## Table of mean nearest-neighbour distance and band gap for a set of crystals that contain beryllium

The table below lists the mean nearest-neighbour distance and band gap of 9 crystals that contain beryllium, as calculated with HSE06 in VASP. The column for mean atomic mass requires no calculation, since it is determined by the formula.

```
crystal,structure,mean nearest-neighbour distance (Å),mean atomic mass (u),band gap (eV)
Be4SO3,P-43m,1.747,14.5,3.991
ZnBeSe2,I-42d,2.296,58.1,3.618
BeAg2SiS4,I-4,2.232,47.6,3.432
ZnBeGaCuS4,I-4,2.193,42.0,3.297
MnBeSe2,P-4m2,2.342,55.5,1.987
BeCu2GeTe3Se,P1,2.393,83.8,0.867
Be2Ge,antifluorite,2.319,30.2,0.000
HfBe2,P6/mmm,2.350,65.5,0.000
BeTe,NiAs type,2.669,68.3,0.000
```

For MnBeSe2 and HfBe2, the mean nearest-neighbour distances agree closely, at 2.342 Å and 2.350 Å, whereas the band gaps, 1.987 eV and 0.000 eV, are clearly distinct. In general, the larger the mean nearest-neighbour distance, the smaller the band gap, with some exceptions. This does not hold for ZnBeSe2 and ZnBeGaCuS4. The mean nearest-neighbour distance is 2.296 Å for ZnBeSe2 and 2.193 Å for ZnBeGaCuS4, while the band gap is 3.618 eV and 3.297 eV, so the band gap of ZnBeSe2 is larger. Another exception concerns BeCu2GeTe3Se and Be2Ge. With a mean nearest-neighbour distance of 2.393 Å, BeCu2GeTe3Se exceeds Be2Ge (2.319 Å) in this respect, but its band gap (0.867 eV) is larger than that of Be2Ge (0.000 eV). The 3 crystals that contain sulfur have a mean band gap of 3.573 eV, compared with 1.079 eV for the others.